Below, the gap between filled and empty levels and substitution energy of 11 point defects in crystals that contain oxygen are shown. These values were obtained from HSE06 calculations in the unnamed plane-wave code.

```
crystal,crystal structure,defect,gap between filled and empty levels (eV),substitution energy (eV)
KNbO3,Amm2,"Ba-doped, cell of 30 atoms",0.00,-1.806
Al4Bi2O9,Pbam,"Ti-doped, cell of 30 atoms",2.55,-3.485
Ga2O3,C2/m,"Hf-doped, cell of 30 atoms",0.00,-2.263
GeO2,P4_2/mnm,"Pb-doped, cell of 24 atoms",3.03,4.143
Y3TaO7,Cmcm,"La-doped, cell of 44 atoms",5.24,-0.086
MgO2,Pa-3,"Te-doped, cell of 48 atoms",1.46,10.091
ZrO2,P4_2/nmc,"Ba-doped, cell of 48 atoms",5.45,6.996
SrTiO3,I4/mcm,"Li-doped, cell of 40 atoms",0.00,12.396
Ca2Sn3O8,C2/m,"Ta-doped, cell of 26 atoms",0.00,-2.407
Ca2PtO4,Pbam,"F-doped, cell of 28 atoms",2.15,-0.736
ZrSiO4,I4_1/a,"As-doped, cell of 24 atoms",1.61,9.317
```

A clear link between substitution energy and gap between filled and empty levels is not seen here. The defects carry no charge. Energies are stated for exchange of atoms with the pure elements.